We calculate the density and volume per atom of 6 crystals of space group P-6m2 that contain bismuth with MACE-MPA-0, using MACE, and collect the results in the table below. We take the mean atomic mass from the formula, not from the calculations.

```
crystal    density (g/cm³)  mean atomic mass (u)  volume per atom (Å³)
K3In3Bi2               4.8                109.96                  38.4
La2FeBiO6              6.5                 63.86                  16.4
AlNi3Bi                8.7                 82.41                  15.7
GaNi3Bi                9.6                 90.96                  15.8
InCu3PdBi              9.8                103.48                  17.5
InNi3Bi                9.9                 99.98                  16.8
```

Crystals with a higher mean atomic mass mostly have a larger volume per atom as well. The tendency does not hold for AlNi3Bi and La2FeBiO6. With 82.41 u against 63.86 u, AlNi3Bi has the higher mean atomic mass, yet its volume per atom (15.7 Å³) is smaller than that of La2FeBiO6 (16.4 Å³).

For the 3 crystals that contain indium, the mean volume per atom is 24.2 Å³. For all others it is 16.0 Å³. For volume per atom, the values run between 15.7 Å³ for AlNi3Bi and 38.4 Å³ for K3In3Bi2.